Calculated values of change in volume per atom and distance to the site's neighbours for tantalum-doped crystals that contain iridium

Listed below are the change in volume per atom and distance to the site's neighbours of 7 tantalum-doped crystals that contain iridium, each computed at the MACE-MPA-0 level with MACE 0.3.16.

```
crystal  crystal structure                      defect  change in volume (%)  mean distance to neighbours (Å)
Ir3RuO8               Cmmm  Ta-doped, cell of 24 atoms                 1.386                             2.00
Ir                     fcc  Ta-doped, cell of 27 atoms                 1.069                             2.72
VIr3            Cu3Au type  Ta-doped, cell of 32 atoms                 1.002                             2.76
TiIr3           Cu3Au type  Ta-doped, cell of 32 atoms                 0.464                             2.76
VIr                 P4/mmm  Ta-doped, cell of 32 atoms                 1.305                             2.77
NbIr                P4/mmm  Ta-doped, cell of 32 atoms                -0.024                             2.84
ThIr2          cubic Laves  Ta-doped, cell of 24 atoms                -1.803                             3.15
```

With 1.386 %, Ta-doped Ir3RuO8 showed the largest change in volume per atom of all entries. At the other end, the change in volume per atom of Ta-doped ThIr2 was -1.803 %. On the whole, the change in volume per atom and the distance to the site's neighbours moved in opposite directions: crystals whose change in volume per atom was larger mostly had a smaller distance to the site's neighbours. For Ta-doped VIr and Ta-doped VIr3, the relation was reversed: Ta-doped VIr had the larger change in volume per atom (1.305 %, compared with 1.002 %), yet its distance to the site's neighbours (2.77 Å) was larger than that of Ta-doped VIr3 (2.76 Å).